Table of Young's modulus and Poisson's ratio for crystals that contain strontium

Each row holds one of 8 crystals that contain strontium. The columns give Young's modulus and Poisson's ratio. The values come from calculations with PBEsol in VASP.

| crystal | structure | Young's modulus (GPa) | Poisson's ratio |
|---|---|---|---|
| Sr2ZnTeO6 | Fm-3m | 184 | 0.28 |
| Sr6Li2SbAsO12 | R-3 | 138 | 0.27 |
| K2SrSb2O7 | I4/mmm | 137 | 0.26 |
| SrHBr | P4/nmm | 57 | 0.25 |
| SrInSn | P6_3/mmc | 57 | 0.24 |
| SrAl2As2 | P6_3/mmc | 95 | 0.23 |
| SrAlSn | P-6m2 | 73 | 0.22 |
| SrHfN2 | R-3m | 299 | 0.21 |

No clear link between the Young's modulus and the Poisson's ratio appears in these data. Crystals that contain oxygen number 3. Their Poisson's ratio averages 0.27. The rest average 0.23. The Poisson's ratio ranges from 0.21 for SrHfN2 to 0.28 for Sr2ZnTeO6.